Shear modulus and effective hole mass for crystals that contain yttrium

For each of 12 crystals that contain yttrium, the shear modulus and effective hole mass were calculated using LDA as implemented in CP2K 2026.2, and the results are collected in the following table.

```json
[
  {"crystal": "YAlO3", "structure": "cubic perovskite", "shear modulus (GPa)": 162, "hole mass (mₑ)": 0.7},
  {"crystal": "YAlO3", "structure": "Imma", "shear modulus (GPa)": 111, "hole mass (mₑ)": 1.0},
  {"crystal": "YAlN2", "structure": "R-3m", "shear modulus (GPa)": 104, "hole mass (mₑ)": 0.5},
  {"crystal": "YInN2", "structure": "R-3m", "shear modulus (GPa)": 91, "hole mass (mₑ)": 0.6},
  {"crystal": "YScP2O8", "structure": "I-4m2", "shear modulus (GPa)": 77, "hole mass (mₑ)": 2.5},
  {"crystal": "YGaO3", "structure": "R3c", "shear modulus (GPa)": 73, "hole mass (mₑ)": 2.4},
  {"crystal": "YInO3", "structure": "R3c", "shear modulus (GPa)": 59, "hole mass (mₑ)": 2.0},
  {"crystal": "YAlN2", "structure": "P-6m2", "shear modulus (GPa)": 58, "hole mass (mₑ)": 0.3},
  {"crystal": "LaYS3", "structure": "P3m1", "shear modulus (GPa)": 20, "hole mass (mₑ)": 0.4},
  {"crystal": "KYMgN2", "structure": "P-4m2", "shear modulus (GPa)": 19, "hole mass (mₑ)": 2.1},
  {"crystal": "YBiI6", "structure": "R3", "shear modulus (GPa)": 8, "hole mass (mₑ)": 1.2},
  {"crystal": "LaYI6", "structure": "R3", "shear modulus (GPa)": 6, "hole mass (mₑ)": 0.6}
]
```

The shear modulus and the effective hole mass do not appear to be correlated in any obvious way for these crystals. The mean shear modulus is 109 GPa for the 4 crystals that contain aluminium and 44 GPa for those that do not. The values of shear modulus span the interval between 6 GPa, for LaYI6, and 162 GPa, for YAlO3 (cubic perovskite). YInO3 and YAlN2 (P-6m2) have almost the same shear modulus (59 GPa and 58 GPa) but clearly different values of effective hole mass (2.0 mₑ and 0.3 mₑ).